Computed density, maximum zone-centre phonon frequency without LO shift, mean nearest-neighbour distance and minimum optical phonon frequency of crystals of space group Pmmm

For 8 crystals of space group Pmmm we computed the density, maximum zone-centre phonon frequency without LO shift, mean nearest-neighbour distance and minimum optical phonon frequency at the PET-OMAD-S level in UPET. The results are given in the following table.

| crystal | density (g/cm³) | max. phonon at Γ, no LO shift (cm⁻¹) | mean nearest-neighbour distance (Å) | min. optical phonon at Γ (cm⁻¹) |
|---|---|---|---|---|
| Al3Ni | 4.21 | 411.0 | 2.6005 | 156.77 |
| Ta2NbVSi4 | 8.68 | 399.9 | 2.5362 | -106.93 |
| Ti2VWSi4 | 6.62 | 413.2 | 2.5054 | -98.19 |
| HfTi2MoSi4 | 6.70 | 388.1 | 2.5626 | -78.91 |
| Sn8Te7S | 6.47 | 136.4 | 3.0558 | -57.07 |
| Zr3HfSi4 | 6.75 | 346.1 | 2.7248 | -59.11 |
| ZrNbSiGe | 6.95 | 349.2 | 2.6403 | -52.32 |
| Hf2NbMoSi4 | 8.59 | 371.6 | 2.5827 | -100.15 |

Looking at the density, Ta2NbVSi4 comes out on top with 8.68 g/cm³, and Al3Ni comes last with 4.21 g/cm³. There is a tendency for a higher density to come with a lower minimum optical phonon frequency, with some exceptions. One exception is ZrNbSiGe compared with Ti2VWSi4: ZrNbSiGe has the higher density of the two (6.95 g/cm³ against 6.62 g/cm³), yet its minimum optical phonon frequency is higher (-52.32 cm⁻¹ against -98.19 cm⁻¹). The 3 crystals that contain niobium have a mean density of 8.07 g/cm³, compared with 6.15 g/cm³ for the others. The phonon frequencies are listed with imaginary values shown as negative numbers. Any such value tells us the structure isn't stable in this form. Whether all of these crystals can be made is not something these calculations show, and a few exist only on paper.